# Mean nearest-neighbour distance and surface energy of films with (001) faces

This table holds calculated mean nearest-neighbour distance and surface energy for 12 films with (001) faces. The method was PET-OMAD-S, and the program was UPET.

| crystal | crystal structure | film | mean nearest-neighbour distance (Å) | surface energy (J/m²) |
|---|---|---|---|---|
| CaWO4(001) | I4_1/a | 5.8 Å | 1.87 | 0.455 |
| HfO2(001) | Pbca | 10.1 Å | 2.02 | 1.716 |
| PdSi(001) | Pmmn | 15.0 Å | 2.43 | 1.205 |
| Pd4Se(001) | P-42_1c | 8.5 Å | 2.45 | 1.292 |
| W2MoSi6(001) | Fmmm | 13.6 Å | 2.54 | 2.219 |
| AlAs(001) | rock salt | 10.5 Å | 2.55 | 0.440 |
| Ta2NbSi6(001) | C222 | 13.1 Å | 2.56 | 2.288 |
| HfSe2(001) | P2_1/c | 13.2 Å | 2.58 | 0.690 |
| W(001) | bcc | 6.4 Å | 2.62 | 4.248 |
| Ta2NbGe6(001) | C222 | 13.5 Å | 2.63 | 1.757 |
| BaPtGe(001) | P2_13 | 10.1 Å | 2.64 | 0.885 |
| GeTe(001) | rock salt | 10.7 Å | 2.74 | 0.452 |

Mean nearest-neighbour distance and surface energy show no clear relation in this table. At the ends of the mean nearest-neighbour distance range stand CaWO4(001), with 1.87 Å, and GeTe(001), with 2.74 Å. The mean nearest-neighbour distance hardly separates W(001) (2.62 Å) from BaPtGe(001) (2.64 Å). Their surface energies, 4.248 J/m² and 0.885 J/m², are clearly apart.